The table lists maximum gap near the Fermi level and maximum atomic spin moment for 16 point defects in crystals that contain oxygen, all computed with PBEsol0 in VASP 6.6.1. Geometries come from an earlier relaxation with PBEsol.

| crystal | crystal structure | defect | max. gap near the Fermi level (eV) | max. spin moment of an atom (μB) |
|---|---|---|---|---|
| TiO2 | P2_1/c | Ti vacancy, cell of 23 atoms | 1.56 | 0.799 |
| ZrHfO4 | Pc | Cu-doped, cell of 24 atoms | 3.77 | 0.444 |
| TiSi2O6 | C2 | Nb-doped, cell of 36 atoms | 4.43 | 0.730 |
| Zr3HfO8 | I-42m | Nb-doped, cell of 24 atoms | 3.30 | 0.843 |
| MgO | rock salt | P-doped, cell of 32 atoms | 3.97 | 0.326 |
| ZrGeO4 | I4_1/a | Ga-doped, cell of 24 atoms | 5.32 | 0.125 |
| CdO | wurtzite | Cd vacancy, −1% biaxial strain in the (0001) plane, cell of 35 atoms | 1.42 | 0.391 |
| HfO2 | P2_1/c | 25% Cu | 3.91 | 0.371 |
| ScInO3 | P6_3/mmc | Cd-doped, cell of 30 atoms | 3.33 | 0.129 |
| HfTi3O8 | P2/m | 12.5% Cl | 2.49 | 0.497 |
| Mg7ZnO8 | P2/m | 7.14% Li | 5.16 | 0.168 |
| Mg3ZnO4 | R-3m | Zn vacancy, cell of 31 atoms | 4.75 | 0.251 |
| MgZn2O3 | P3m1 | Ni-doped, cell of 36 atoms | 1.85 | 1.741 |
| Na3ClO | Pm-3m | 25% P | 1.67 | 0.390 |
| CaMgO2 | R-3m | Mg vacancy, cell of 27 atoms | 5.46 | 0.257 |
| Si2GeO6 | C2 | In-doped, cell of 36 atoms | 5.56 | 0.175 |

Where the maximum atomic spin moment is larger, the maximum gap near the Fermi level is mostly smaller. One exception is Nb-doped Zr3HfO8. Its maximum atomic spin moment is larger than that of the Cd vacancy in CdO (0.843 μB vs 0.391 μB), but its maximum gap near the Fermi level is larger (3.30 eV vs 1.42 eV). Ni-doped MgZn2O3 tops the table in maximum atomic spin moment with 1.741 μB, while Ga-doped ZrGeO4 sits at the bottom with 0.125 μB.